This page gathers density and mean nearest-neighbour distance for 20 crystals that contain germanium. None of these numbers are measured. They come from PBE calculations run in CP2K. The mean atomic mass does not come out of the calculations but follows from the chemical formula. Some of these crystals exist only on paper, and calculations of this kind do not show whether they can be made.

```
crystal	mean atomic mass (u)	density (g/cm³)	mean nearest-neighbour distance (Å)
SiGe3 (P-3m1)	61.5	4.431	2.456
CoPtGe2 (Pmc2_1)	99.8	10.937	2.410
Ge4TeS3 (Pm-3m)	64.3	4.785	2.815
MgGeO3 (R32)	29.0	4.699	1.967
ZrGe3O8 (P2/m)	36.4	5.656	1.952
MgGeN2 (R3m)	31.2	4.132	1.902
GeO2 (Pna2_1)	34.9	3.556	1.770
Si5Ge3 (Amm2)	44.8	3.439	2.394
Si4GeC5 (I-4)	24.5	3.760	1.903
GeO2 (Cc)	34.9	3.455	1.769
GeBi2Te4 (I-4m2)	143.0	6.851	3.077
Si2GeN4 (Cc)	26.4	4.224	1.763
NiPdSiGe (P4mm)	66.5	7.837	2.393
Li4SiGeO6 (Cm)	18.7	2.935	1.771
MgGeAsP (I2_12_12_1)	50.7	3.464	2.454
Li2Al2SiGe3O12 (P1)	25.3	3.870	1.769
Ti2SiGe (Pmmm)	49.1	5.264	2.633
HfTi2GeO8 (Pm)	39.6	3.768	1.853
Ge3Sn (P2/m)	84.1	5.125	2.551
Ge8Te3Se3S2 (Pmm2)	79.1	5.263	2.630
```

Crystals with a higher mean atomic mass tend to have a higher density as well, though not in every case. An example that breaks the pattern: MgGeAsP (mean atomic mass 50.7 u, density 3.464 g/cm³) and MgGeO3 (mean atomic mass 29.0 u, density 4.699 g/cm³). Although the mean atomic mass of MgGeAsP is higher, its density is lower. MgGeAsP is less dense than MgGeO3 even though its atoms are heavier. The reason is that they take up more room: 24.31 Å³ per atom against 10.24 Å³. Si5Ge3 is also an exception when compared with Si2GeN4. Its mean atomic mass is higher, 44.8 u compared with 26.4 u, while its density is lower, 3.439 g/cm³ compared with 4.224 g/cm³. Density is mean atomic mass over volume per atom, so heavier atoms can be outweighed by a larger volume. That is what happens for Si5Ge3: its volume per atom is 21.63 Å³, against 10.38 Å³ for Si2GeN4, and this makes it the less dense crystal. The density ranges from 2.935 g/cm³ for Li4SiGeO6 up to 10.937 g/cm³ for CoPtGe2.